# Density of states near the Fermi level, maximum atomic spin moment and work function of films that contain cobalt

The table lists the density of states near the Fermi level, maximum atomic spin moment and work function of 12 films that contain cobalt, calculated with PBEsol in GPAW 26.7.0.

```
crystal        crystal structure                     film  DOS within 0.2 eV of the Fermi level (states/eV per atom)  max. spin moment of an atom (μB)  work function (eV)
AlCoNi(11-20)               P3m1                    5.2 Å                                                      1.088                             1.512                4.38
V2MnCo(110)               P4/mmm                    8.1 Å                                                      0.917                             0.834                4.72
Fe3Co2Ni(100)               Cmmm                    7.6 Å                                                      0.943                             2.900                4.89
CoAg(11-20)              WC type                    6.7 Å                                                      1.144                             1.787                4.41
Co4Rh(010)                  Immm                    7.0 Å                                                      1.290                             1.846                4.78
FeCo(110)                      –   8 Å, Fe at the surface                                                      0.690                             2.825                5.01
CoNiPt(0001)                   –  12 Å, Pt at the surface                                                      1.126                             1.796                5.28
CoCu(10-10)                P-3m1                    8.6 Å                                                      0.683                             1.720                4.88
Co2Sb(100)                P4/nmm                    3.7 Å                                                      1.096                             1.657                4.45
Co6Ir(100)                  C2/m                    4.1 Å                                                      1.028                             1.778                4.77
FeCoNiPt(110)               Pmm2                    4.2 Å                                                      1.032                             2.862                5.21
Co2Ge(010)                  Pnma                    3.8 Å                                                      0.950                             1.516                4.63
```

The maximum atomic spin moment ranges from 0.834 μB for V2MnCo(110) to 2.900 μB for Fe3Co2Ni(100). Maximum atomic spin moment and work function mostly rise together here. One exception: Fe3Co2Ni(100) has a larger maximum atomic spin moment than CoNiPt(0001) (2.900 μB against 1.796 μB), while its work function is smaller (4.89 eV against 5.28 eV). CoAg(11-20) and V2MnCo(110) also deviate. The maximum atomic spin moment of CoAg(11-20) is larger (1.787 μB against 0.834 μB), but its work function, 4.41 eV, is smaller than the 4.72 eV of V2MnCo(110). Averaged over the 3 crystals that contain iron, the maximum atomic spin moment is 2.862 μB. The remaining crystals average 1.605 μB.